Below are the maximum atomic spin moment and volume per atom for 8 crystals that contain sodium. I computed every value with r2SCAN in the unnamed code.

```
crystal	structure	max. spin moment of an atom (μB)	volume per atom (Å³)
Ba2NaRuO6	Fm-3m	0.5	14.0
Na3CeF6	Fm-3m	0.9	17.5
Na2AlNiF7	Imma	1.7	11.7
Na3CrF6	P-31c	2.4	13.4
NaCr2S4	P2/m	2.6	19.8
Na3CrCl6	P-31c	2.7	24.1
Na3CrBr6	P-31c	2.9	28.7
Na3CrI6	P-31c	3.1	36.7
```

As a rough rule, a larger volume per atom comes with a larger maximum atomic spin moment in these crystals. One exception is Ba2NaRuO6: its volume per atom is larger than that of Na2AlNiF7 (14.0 Å³ against 11.7 Å³), yet its maximum atomic spin moment is smaller (0.5 μB against 1.7 μB).